### Calculated band gaps of crystals of space group Pm

The table covers 14 crystals of space group Pm. Its columns give the band gaps, as calculated with HSE06@PBE in GPAW. The crystal structures had been relaxed with PBE+D3(BJ) before these calculations. The mean atomic mass comes from the formula alone, not from the calculations.

| crystal | band gap (eV) | mean atomic mass (u) |
|---|---|---|
| ZrHfSn2S8 | 1.7 | 63.63 |
| As4Se2S2Br3Cl | 1.9 | 66.41 |
| ZrHfP2Cl2 | 2.5 | 67.09 |
| W2Mo2SeS7 | 1.3 | 71.91 |
| AlGa3In4Se5S3 | 1.4 | 74.15 |
| ZrHfSe3S3 | 0.9 | 75.35 |
| Ga8Te3Se3S2 | 1.1 | 77.60 |
| Hf2Se3S3 | 0.6 | 86.26 |
| W4SeS7 | 1.3 | 86.56 |
| Sb4Te2SeS3 | 0.6 | 91.74 |
| Bi2Sb2TeSe2S3 | 0.9 | 104.32 |
| Bi4Sb4Te5SeS6 | 0.9 | 111.61 |
| InBi2SbTe4S2 | 0.7 | 122.91 |
| Bi4Sb4Te6Se5S | 0.4 | 125.77 |

Crystals with a higher mean atomic mass mostly have a smaller band gap. Bi4Sb4Te5SeS6 goes against this tendency when set beside Hf2Se3S3. Its mean atomic mass is higher (111.61 u against 86.26 u). Its band gap is larger (0.9 eV against 0.6 eV). Averaged over the 5 crystals that contain antimony, the band gap is 0.7 eV. Averaged over the others, it is 1.4 eV. The band gap ranges from 0.4 eV for Bi4Sb4Te6Se5S to 2.5 eV for ZrHfP2Cl2.